Crystals that contain gallium: density, band gap and mean nearest-neighbour distance

For 16 crystals that contain gallium, density, band gap and mean nearest-neighbour distance were calculated with LDA in ABINIT, and the table gives the results.

| crystal | structure | density (g/cm³) | band gap (eV) | mean nearest-neighbour distance (Å) |
|---|---|---|---|---|
| YGaP2 | P-4m2 | 3.757 | 0.00 | 2.4527 |
| Li4AlGa3C4 | P-43m | 4.503 | 1.14 | 2.0963 |
| Al3GaSb4 | P-43m | 4.689 | 0.44 | 2.6326 |
| Al4GaInN6 | P3m1 | 4.707 | 1.62 | 1.8956 |
| YGaAs2 | P-4m2 | 4.769 | 0.00 | 2.5374 |
| GaIn3P4 | P-43m | 4.792 | 0.81 | 2.4200 |
| GaAlN2 | R3m | 4.881 | 2.84 | 1.8910 |
| Ga2AsP | P-4m2 | 4.916 | 1.08 | 2.3649 |
| BaGaSiH | P3m1 | 5.055 | 0.39 | 2.1061 |
| Ga4As3P | P-43m | 5.202 | 0.81 | 2.3804 |
| YScGaN3 | P3m1 | 6.023 | 0.67 | 2.2173 |
| GaAlN2 | R-3m | 6.030 | 2.45 | 2.0341 |
| AlGa3O6 | R3 | 6.070 | 3.74 | 1.8847 |
| Ga2CO | P-6m2 | 6.190 | 0.00 | 1.9941 |
| YGa2 | P6/mmm | 6.469 | 0.00 | 2.6183 |
| ScGaIn2N4 | R-3m | 7.476 | 1.18 | 2.2058 |

The highest density is that of ScGaIn2N4, at 7.476 g/cm³, and the lowest is that of YGaP2, at 3.757 g/cm³. Across these crystals, mean nearest-neighbour distance and density appear unrelated. Averaged over the 4 crystals that contain phosphorus, the density is 4.667 g/cm³, against 5.572 g/cm³ for the rest.

Calculated with LDA, volumes usually fall slightly below measured ones, so densities are slightly overestimated.